Values of density, minimum direct gap and mean nearest-neighbour distance for a set of crystals that contain selenium

All values in the table come from PBE calculations in GPAW, and they cover the density, minimum direct gap and mean nearest-neighbour distance of 9 crystals that contain selenium. With PBE, volumes tend to come out a little larger than measured, which makes the densities a little too low. One caveat: calculations like these can't show that every crystal here can be made, and some exist only on paper.

```
crystal       structure  density (g/cm³)  minimum direct gap (eV)  mean nearest-neighbour distance (Å)
Pb3TeSeS           Imm2              7.7                    0.357                                 3.04
Ge2Sn4Te5Se        P3m1              6.1                    0.409                                 2.98
Cs2Rb2Se3S3          Cm              3.5                    1.077                                 2.74
Ge5Te3SeS            Cm              5.5                    0.645                                 2.69
AgBiSe2            P3m1              6.1                    1.213                                 2.69
Al2CdSe4         spinel              4.9                    1.306                                 2.60
NaLi2ZrCuSe4      P-42m              3.5                    2.339                                 2.60
KNaPt4Se3S3          Cm              6.7                    0.991                                 2.52
Hf2Pt2SeS7           Cm              6.6                    0.820                                 2.45
```

NaLi2ZrCuSe4 has the largest minimum direct gap in the table, at 2.339 eV, and Pb3TeSeS the smallest, at 0.357 eV. Where the minimum direct gap is larger, the density tends to be lower. KNaPt4Se3S3 doesn't follow this. Its minimum direct gap is larger than that of Ge2Sn4Te5Se (0.991 eV against 0.409 eV), yet its density, 6.7 g/cm³, is higher than the 6.1 g/cm³ of Ge2Sn4Te5Se. The 3 crystals that contain tellurium have a mean minimum direct gap of 0.470 eV, and the others one of 1.291 eV.